## Computed values of mean nearest-neighbour distance and density for crystals that contain niobium

This table records the mean nearest-neighbour distance and density calculated for 7 crystals that contain niobium. UPET was used with PET-OMAD-S throughout. The mean atomic mass in the table was not a result of the calculations but followed from the formula.

```
crystal	structure	mean nearest-neighbour distance (Å)	mean atomic mass (u)	density (g/cm³)
NbW2Si3Ge3	I4mm	2.648	84.75	9.73
TaNb3Bi2P2	Pmm2	2.638	117.45	10.25
Ba2TiNbS6	P-3m1	2.619	60.78	4.53
Nb2Mo2Se5S	Pm	2.514	80.46	7.23
Sr2HfNbO6	P4/mmm	2.187	54.26	6.73
Nb2O5	C2/m	1.862	37.97	4.53
ZrNbSi2O8	I-4m2	1.713	30.69	4.76
```

Of the crystals in the table, 3 contain oxygen. Their density averaged 5.34 g/cm³, whereas the others averaged 7.94 g/cm³. The density tended to follow the mean atomic mass. Crystals whose mean atomic mass was higher generally showed a higher density. The tendency did not hold for Ba2TiNbS6 and ZrNbSi2O8. Ba2TiNbS6 had a mean atomic mass of 60.78 u and a density of 4.53 g/cm³, while ZrNbSi2O8 had 30.69 u and 4.76 g/cm³, so the higher mean atomic mass came with the lower density. For Ba2TiNbS6 the volume per atom was 22.30 Å³, and for ZrNbSi2O8 it was 10.71 Å³. This difference made Ba2TiNbS6 the less dense of the two, even though its atoms were heavier.